Effective electron mass and band gap of crystals that contain nitrogen

For 6 crystals that contain nitrogen I have put together the effective electron mass and band gap below. None of these numbers are measured. They come from PBEsol calculations run in SIESTA. Before these calculations, the structures were relaxed with HSE06, which is a different method from the one used for the values here. I should add that the mean atomic mass was not calculated in the runs. You get it from the formula alone.

```
crystal          electron mass (mₑ)  mean atomic mass (u)  band gap (eV)
Hf3Si3N8 (C2)                  0.64                 52.27           1.73
Sr2NF (Fd-3m)                  0.31                 52.06           1.43
Si3Sn3N8 (C2)                  0.27                 39.46           1.42
ZnSiN2 (Pna2_1)                0.35                 30.37           3.60
Si3Ge3N8 (C2)                  0.46                 29.59           3.12
Si2N2O (Cmc2_1)                0.52                 20.04           5.15
```

The mean atomic mass and the band gap mostly move in opposite directions here, with a higher mean atomic mass usually meaning a smaller band gap. Compare Hf3Si3N8 with Si3Sn3N8: the mean atomic mass is 52.27 u for Hf3Si3N8 and 39.46 u for Si3Sn3N8, so Hf3Si3N8 has the higher mean atomic mass. Even so, its band gap of 1.73 eV is larger than the 1.42 eV of Si3Sn3N8. The band gap ranges from 1.42 eV for Si3Sn3N8 up to 5.15 eV for Si2N2O.

The band gaps from PBEsol usually fall below measured values.